# Calculated minimum direct gap, ionisation energy and electron affinity of films with (11-20) faces

The table lists the minimum direct gap, ionisation energy and electron affinity of 18 films with (11-20) faces. The values were calculated with HSE03 in VASP 6.6.1. The geometries come from an earlier relaxation with PBE.

```
crystal,crystal structure,film,minimum direct gap (eV),ionisation energy (eV),electron affinity (eV)
LaAuO2(11-20),R-3m,3.9 Å,4.00,5.7,1.720
Na2BrCl(11-20),R-3m,10.4 Å,4.75,6.8,2.002
Sc2CS(11-20),P3m1,5.7 Å,1.45,3.7,2.204
LiCuHBr(11-20),R3m,7.5 Å,3.66,6.0,2.363
BeSe(11-20),wurtzite,11.0 Å,3.81,6.5,2.709
AlN(11-20),wurtzite,4.7 Å,2.95,6.0,3.042
Si3Sn(11-20),P3m1,"8.1 Å, H-capped",2.39,5.1,3.067
TlBiSe2(11-20),R-3m,4.3 Å,2.16,5.3,3.163
TiSiC2(11-20),R3m,6.4 Å,1.50,4.5,3.177
Al5As4P(11-20),R3m,4.0 Å,2.66,6.1,3.567
Al5As2P3(11-20),R3m,4.0 Å,2.72,6.2,3.584
ScCuTe2(11-20),P3m1,8.5 Å,1.71,5.4,3.746
SnPbSeS(11-20),R3m,6.4 Å,1.11,4.6,3.875
RbAsF6(11-20),R-3,11.7 Å,7.03,11.0,3.969
Ga4As3P(11-20),R3m,10.1 Å,1.51,5.3,4.005
Al5As3P2(11-20),R3m,8.0 Å,1.99,5.9,4.117
B2SbP(11-20),P3m1,8.7 Å,1.17,5.1,4.317
AlGa2SbP2(11-20),P3m1,6.1 Å,0.73,5.4,4.702
```

RbAsF6(11-20) has the largest minimum direct gap in the table (7.03 eV). The smallest belongs to AlGa2SbP2(11-20) (0.73 eV). Most crystals with a larger minimum direct gap also show a higher ionisation energy. LaAuO2(11-20) goes against this tendency when set beside Al5As4P(11-20). Its minimum direct gap is larger (4.00 eV against 2.66 eV). Its ionisation energy is lower (5.7 eV against 6.1 eV). The comparison of Si3Sn(11-20) with AlGa2SbP2(11-20) also runs against the tendency. The minimum direct gap of Si3Sn(11-20) is 2.39 eV, and that of AlGa2SbP2(11-20) is 0.73 eV. The ionisation energy of Si3Sn(11-20), however, is lower, at 5.1 eV compared with 5.4 eV.